# A table of change in volume per atom, substitution energy and maximum gap near the Fermi level for platinum-doped crystals

The table lists the change in volume per atom, substitution energy and maximum gap near the Fermi level of 10 platinum-doped crystals, all calculated with r2SCAN in the unnamed plane-wave code.

```
crystal,crystal structure,defect,change in volume (%),substitution energy (eV),max. gap near the Fermi level (eV)
CdSiP2,I-42d,"Pt-doped, cell of 40 atoms",-1.574,0.4,0.64
CuSbS2,Pnma,"Pt-doped, cell of 32 atoms",1.491,1.1,0.55
ZnSnP2,I-42d,"Pt-doped, cell of 40 atoms",-1.752,1.2,0.39
ZnTe,zinc blende,"Pt-doped, cell of 32 atoms",-0.392,2.2,1.06
ZnS,zinc blende,"Pt-doped, cell of 32 atoms",0.354,3.4,1.39
GeO2,P4_2/mnm,"Pt-doped, cell of 24 atoms",2.278,3.7,2.15
Ge3N4,P6_3/m,"Pt-doped, cell of 28 atoms",-0.082,5.2,0.61
SiC,zinc blende,"Pt-doped, cell of 32 atoms",1.920,5.3,1.20
SiO2,P4_2/mnm,"Pt-doped, cell of 48 atoms",2.500,7.9,3.48
PbTiO3,P4mm,"Pt-doped, cell of 30 atoms",-3.920,8.9,2.29
```

At 8.9 eV, the substitution energy of Pt-doped PbTiO3 is the highest in the table. At the other end stands Pt-doped CdSiP2, whose substitution energy of 0.4 eV is the lowest. Crystals with a larger maximum gap near the Fermi level tend to have a higher substitution energy as well. Not every pair fits, however. Compared with Pt-doped ZnSnP2, Pt-doped CdSiP2 has the larger maximum gap near the Fermi level, 0.64 eV against 0.39 eV, and still its substitution energy of 0.4 eV is lower than the 1.2 eV of Pt-doped ZnSnP2. The mean substitution energy is 6.8 eV for the 3 crystals that contain oxygen and 2.7 eV for those that do not. Each defect is neutral, and its energy assumes that atoms are exchanged with the pure elements.